The table collects the calculated band gaps of 6 crystals of space group R3m that contain sulfur, obtained with RPBE as implemented in VASP 6.6.1. Prior to these calculations, the structures were relaxed with PBEsol. The mean atomic mass listed in the table is obtained from the formula alone, not from the calculations.

```
crystal       mean atomic mass (u)  band gap (eV)
Pb5Te2Se2S                  148.12            0.5
Tl3AsS3                     112.03            0.9
RbYb2TlSe2S2                107.25            0.0
Sn4SeS7                      64.85            1.0
Zn2SeS                       60.45            1.7
ScAgS2                       54.24            1.2
```

In most cases, the band gap is smaller where the mean atomic mass is higher. Counter to the trend, Pb5Te2Se2S shows a band gap of 0.5 eV, which is larger than the 0.0 eV found for RbYb2TlSe2S2, even though Pb5Te2Se2S has the higher mean atomic mass (148.12 u against 107.25 u). Values of the band gap range from 0.0 eV for RbYb2TlSe2S2 to 1.7 eV for Zn2SeS. As is common for RPBE, the calculated band gaps are expected to be smaller than measured ones.